The table below lists density, volume per atom and minimum direct gap for 8 crystals of four elements, calculated with PBE+D3(BJ)-ATM in the unnamed plane-wave code. The mean atomic mass requires no calculation of the kind described here. It is fixed by the formula.

```
crystal	mean atomic mass (u)	density (g/cm³)	volume per atom (Å³)	minimum direct gap (eV)
YScSi2O7 (C2)	27.46	3.7	12.25	4.963
MgZnAsF (P3m1)	45.90	3.7	20.34	0.941
GaInSeS (P3m1)	73.89	4.8	25.37	0.530
Al2GaInN4 (P-6m2)	36.82	5.2	11.68	1.701
NbCu3Se3S (R3m)	69.06	5.4	21.40	1.797
LaBiS2O (P4/nmm)	85.60	6.3	22.60	0.903
Ba2HfTiO6 (Pmm2)	59.70	7.1	13.89	2.737
Ba2ZrHfO6 (P4/mmm)	64.04	7.2	14.77	3.494
```

As a tendency, the crystals whose volume per atom is larger show a smaller minimum direct gap. Against the tendency, Ba2ZrHfO6 shows a larger volume per atom than Al2GaInN4 (14.77 Å³ against 11.68 Å³) together with a larger minimum direct gap (3.494 eV against 1.701 eV).

The mean minimum direct gap is 3.024 eV among the 4 crystals that contain oxygen and 1.242 eV among the remainder. The minimum direct gap ranges from 0.530 eV for GaInSeS to 4.963 eV for YScSi2O7.